This table holds calculated effective electron mass and effective hole mass for 14 crystals that contain gallium. The calculations used r2SCAN+D3(BJ) and were run in GPAW 26.7.0. The crystal structures used here had been relaxed beforehand with PBEsol. The mean atomic mass in the table is not a result of the calculations. It follows from the formula of each crystal.

| crystal | electron mass (mₑ) | hole mass (mₑ) | mean atomic mass (u) |
|---|---|---|---|
| Al2Ga3In3As8 (Pm) | 0.07 | 0.150 | 75 |
| Ga6SbAs3P2 (Cm) | 0.09 | 0.157 | 69 |
| GaAlAs2 (Cm) | 0.12 | 0.195 | 62 |
| Al2Ga2SbAs3 (Amm2) | 0.15 | 0.181 | 67 |
| LiGa2AgTe4 (I-4) | 0.16 | 0.308 | 96 |
| Al3Ga3As4P2 (Cm) | 0.19 | 0.233 | 54 |
| BaSrGa4Te8 (C2) | 0.20 | 0.282 | 109 |
| GaAlN2 (P3m1) | 0.25 | 0.712 | 31 |
| GaBP2 (P-4m2) | 0.26 | 0.243 | 36 |
| GaAlN2 (Pmc2_1) | 0.26 | 0.624 | 31 |
| AlGa3O6 (Cm) | 0.29 | 3.394 | 33 |
| GaBP2 (P3m1) | 0.31 | 0.323 | 36 |
| AlGa5P6 (P3m1) | 0.33 | 0.253 | 47 |
| Li2AlGaTe4 (I-4) | 0.49 | 0.420 | 78 |

The effective electron mass is largest for Li2AlGaTe4 (0.49 mₑ) and smallest for Al2Ga3In3As8 (0.07 mₑ). Crystals with a larger effective hole mass mostly have a larger effective electron mass as well. The tendency does not hold for GaAlN2 (P3m1) and AlGa5P6. With 0.712 mₑ against 0.253 mₑ, GaAlN2 (P3m1) has the larger effective hole mass, but its effective electron mass, 0.25 mₑ, is smaller than that of AlGa5P6, 0.33 mₑ. The mean effective electron mass is 0.12 mₑ for the 5 crystals that contain arsenic and 0.28 mₑ for all other crystals in the table.